All values in the table come from revPBE calculations in GPAW, and they cover the density of states near the Fermi level and work function of 6 films that contain carbon. Relaxation of the structures was done earlier, with PBE.

```
crystal,crystal structure,film,DOS within 0.2 eV of the Fermi level (states/eV per atom),work function (eV)
Si3GeSn2C4(11-20),P3m1,5.2 Å,0.27,4.468
TaAlSiC(11-20),R3m,6.1 Å,0.41,3.951
TaNbC2(10-10),R-3m,5.5 Å,0.36,4.007
YCoC2(010),Amm2,11.3 Å,0.39,3.991
TaSiC2(11-20),P3m1,9.7 Å,0.31,3.839
NbC(110),zinc blende,10.3 Å,0.46,3.728
```

In terms of work function, the range runs from 3.728 eV for NbC(110) up to 4.468 eV for Si3GeSn2C4(11-20). Broadly speaking, a crystal with a higher density of states near the Fermi level has a smaller work function, but the pattern is not strict. YCoC2(010) and TaSiC2(11-20) go the other way. The density of states near the Fermi level is 0.39 states/eV per atom for YCoC2(010) and 0.31 states/eV per atom for TaSiC2(11-20), so higher for YCoC2(010), but the work function of YCoC2(010) is larger, 3.991 eV against 3.839 eV.